Calculated elastic constant C11, elastic constant C12, maximum zone-centre phonon frequency without LO shift and volume per atom for crystals that contain titanium

The table lists elastic constant C11, elastic constant C12, maximum zone-centre phonon frequency without LO shift and volume per atom for 10 crystals that contain titanium, calculated with PET-OMat-S in UPET.

| crystal | C11 (GPa) | C12 (GPa) | max. phonon at Γ, no LO shift (cm⁻¹) | volume per atom (Å³) |
|---|---|---|---|---|
| Ti2Ta2NiIr5 (P4mm) | 189.1 | 299.1 | 257 | 15.320 |
| ZrTi2MnO6 (R3) | 268.4 | 149.1 | 518 | 11.519 |
| LaTi2SbO6 (R3) | 191.4 | 109.2 | 560 | 12.881 |
| TiMoSi2 (R-3m) | 181.8 | 86.8 | 384 | 15.993 |
| Ti2TaN3 (R32) | 524.6 | 126.6 | 592 | 10.186 |
| HfTi4CN4 (R3m) | 456.9 | 142.2 | 648 | 10.191 |
| MgTiBi2S6 (R3) | 91.7 | 47.6 | 334 | 23.186 |
| Ti5W3 (Im-3m) | 182.9 | 141.9 | 233 | 16.269 |
| Ti4ZnSiC2 (P-6m2) | 271.6 | 86.0 | 633 | 13.422 |
| TiCu2Ag (Heusler) | 144.9 | 120.9 | 234 | 14.342 |

The elastic constant C11 and the volume per atom tend to move in opposite directions across the table. Counterexample: Ti5W3, elastic constant C11 182.9 GPa, volume per atom 16.269 Å³, against TiCu2Ag, elastic constant C11 144.9 GPa, volume per atom 14.342 Å³. The elastic constant C11 is higher for Ti5W3, the volume per atom larger.